### Calculated work function, density of states near the Fermi level and surface energy of films with (010) faces that contain phosphorus

Below are 13 films with (010) faces that contain phosphorus with their work function, density of states near the Fermi level and surface energy, as calculated using VASP with PBE.

```
crystal,crystal structure,film,work function (eV),DOS within 0.2 eV of the Fermi level (states/eV per atom),surface energy (J/m²)
NbVP2(010),Imm2,6.6 Å,4.27,0.653,2.17
NbMnP(010),Pnma,5.4 Å,4.28,0.869,2.45
MnNiP(010),Pnma,3.4 Å,4.45,0.711,1.62
TaNbAsP(010),Imm2,5.2 Å,4.47,0.985,2.52
ZrP2(010),Pnma,3.5 Å,4.48,0.388,1.03
TaPO(010),P2_1/c,8.5 Å,4.50,0.312,1.15
TaNb3AsP3(010),Cm,5.0 Å,4.56,0.764,2.52
TaNb5P6(010),Imm2,15.1 Å,4.59,0.422,2.64
MoAsP(010),Cmc2_1,11.6 Å,4.74,0.348,0.95
MoP2(010),Cmc2_1,16.8 Å,4.79,0.247,1.27
WP2(010),Cmc2_1,5.6 Å,5.01,0.779,1.34
CoReP(010),Pnma,7.6 Å,5.04,0.937,2.22
Ni3P2Cl2(010),C2/m,7.9 Å,5.45,0.394,0.25
```

Crystals with a higher surface energy mostly have a higher density of states near the Fermi level as well, though not in every case. Against the tendency, TaNb5P6(010) shows a higher surface energy than WP2(010) (2.64 J/m² vs. 1.34 J/m²), while its density of states near the Fermi level is lower (0.422 states/eV per atom vs. 0.779 states/eV per atom). For the 5 entries that contain niobium, the mean density of states near the Fermi level comes to 0.739 states/eV per atom. For the rest it is 0.514 states/eV per atom. At the top of the density of states near the Fermi level range sits TaNbAsP(010) with 0.985 states/eV per atom. At the bottom is MoP2(010) with 0.247 states/eV per atom.